**Point defects in crystals that contain gallium: outward shift of the neighbours, maximum gap near the Fermi level, defect formation energy and maximum shift of a host atom**

This page collects calculated outward shift of the neighbours, maximum gap near the Fermi level, defect formation energy and maximum shift of a host atom for 9 point defects in crystals that contain gallium. The calculations used r2SCAN in the unnamed plane-wave code.

<table>
<tr><th>crystal</th><th>crystal structure</th><th>defect</th><th>mean outward shift of neighbours (Å)</th><th>max. gap near the Fermi level (eV)</th><th>defect formation energy (eV)</th><th>max. shift of a host atom (Å)</th></tr>
<tr><td>Ga2InP3</td><td>P6_3mc</td><td>In-on-Ga antisite (site 2 of 2), cell of 36 atoms</td><td>0.1</td><td>1.3</td><td>0.3</td><td>0.146</td></tr>
<tr><td>Sc8Al2GaInN12</td><td>P-1</td><td>N vacancy (site 1 of 6), cell of 23 atoms</td><td>0.0</td><td>0.6</td><td>3.0</td><td>0.278</td></tr>
<tr><td>Al5Ga2InAs2P6</td><td>P1</td><td>P vacancy (site 3 of 6), cell of 31 atoms</td><td>0.0</td><td>0.4</td><td>4.4</td><td>1.005</td></tr>
<tr><td>Al2Ga2SbAs3</td><td>Amm2</td><td>As-on-Sb antisite, cell of 48 atoms</td><td>-0.1</td><td>0.8</td><td>-0.9</td><td>0.151</td></tr>
<tr><td>MgGaInTe4</td><td>I-4</td><td>Ga-on-In antisite, cell of 35 atoms</td><td>-0.2</td><td>1.8</td><td>0.2</td><td>0.162</td></tr>
<tr><td>GaCuHg2Se4</td><td>I-42m</td><td>Se vacancy, cell of 31 atoms</td><td>-0.2</td><td>0.5</td><td>2.0</td><td>0.853</td></tr>
<tr><td>Ga3AsN2</td><td>Cmc2_1</td><td>As vacancy, cell of 35 atoms</td><td>-0.2</td><td>1.4</td><td>3.5</td><td>0.482</td></tr>
<tr><td>Ga3InAs4</td><td>P-43m</td><td>As vacancy, cell of 31 atoms</td><td>-0.2</td><td>0.6</td><td>3.2</td><td>0.933</td></tr>
<tr><td>Ga3In2P3S3</td><td>Pmm2</td><td>S vacancy (2-fold site), cell of 32 atoms</td><td>-0.4</td><td>1.2</td><td>1.4</td><td>0.431</td></tr>
</table>

The defect formation energy tends to follow the maximum shift of a host atom. Higher values of one mostly come with higher values of the other. The As-on-Sb antisite in Al2Ga2SbAs3 breaks the pattern when set beside the In-on-Ga antisite in Ga2InP3. Its maximum shift of a host atom is larger (0.151 Å against 0.146 Å). Its defect formation energy, however, is lower (-0.9 eV against 0.3 eV). No charged defects are considered. Each energy is for atoms exchanged with the pure elements.